Calculated surface energy and mean nearest-neighbour distance for films with (001) faces

MACE-MPA-0 calculations in MACE supplied the surface energy and mean nearest-neighbour distance of the 10 films with (001) faces in the following table.

```
crystal,crystal structure,film,surface energy (J/m²),mean nearest-neighbour distance (Å)
NiSi(001),P2_13,11.2 Å,1.24,2.3308
ScGaO3(001),Pnma,5.0 Å,1.35,1.9359
BaNi2As2(001),C2/m,3.9 Å,0.57,2.4867
ScN(001),rock salt,20.3 Å,1.39,2.2166
SiO2(001),P4_32_12,7.0 Å,1.91,1.5914
NiSbSe(001),P2_13,6.0 Å,0.47,2.4511
NbC(001),rock salt,13.5 Å,1.56,2.1876
RbCl(001),rock salt,6.7 Å,0.13,3.2900
Co2GeSeS2(001),P2_1,11.1 Å,0.70,2.2558
ZrO2(001),P4_2/mnm,4.9 Å,1.94,2.0263
```

RbCl(001) shows the largest mean nearest-neighbour distance in the table (3.2900 Å), SiO2(001) the smallest (1.5914 Å). On the whole, the surface energy is lower where the mean nearest-neighbour distance is larger. A departure from this is found for NbC(001) and ScGaO3(001). Although the mean nearest-neighbour distance of NbC(001) is larger (2.1876 Å versus 1.9359 Å), its surface energy is higher (1.56 J/m² versus 1.35 J/m²).